# Calculated mean nearest-neighbour distance, surface energy and density of states near the Fermi level of films with (010) faces

Calculated values of mean nearest-neighbour distance, surface energy and density of states near the Fermi level are tabulated for 12 films with (010) faces. The method is PBE and the program SIESTA 5.4.2.

```
crystal        crystal structure    film  mean nearest-neighbour distance (Å)  surface energy (J/m²)  DOS within 0.2 eV of the Fermi level (states/eV per atom)
TiTaNbC3(010)               Imm2   8.8 Å                                 2.14                  1.579                                                        0.3
Li2Au3Sn(010)               C2/m   8.4 Å                                 2.78                  0.805                                                        0.3
NiPtSi2(010)              Pmn2_1  10.8 Å                                 2.36                  1.856                                                        0.3
NiSi(010)                   Pnma  10.2 Å                                 2.28                  1.970                                                        0.4
NiPdSi2(010)              Pmn2_1  16.1 Å                                 2.37                  1.728                                                        0.4
Ni2SiGe(010)              Pmc2_1  17.3 Å                                 2.32                  2.019                                                        0.4
TiIrSi2(010)              P2_1/m   4.0 Å                                 2.52                  1.537                                                        0.6
Li2CuO2(010)                Immm   5.5 Å                                 1.94                  0.756                                                        0.7
YNi(010)                    Pnma   6.1 Å                                 2.62                  1.550                                                        0.7
BaSrCuO3(010)               Imm2   4.0 Å                                 2.12                  0.870                                                        0.8
TaNbAsP(010)                Imm2   5.1 Å                                 2.53                  2.576                                                        1.0
NbMo2(010)                  Fmmm   4.5 Å                                 2.61                  2.666                                                        1.1
```

The surface energy does not follow the mean nearest-neighbour distance in any evident way in these data.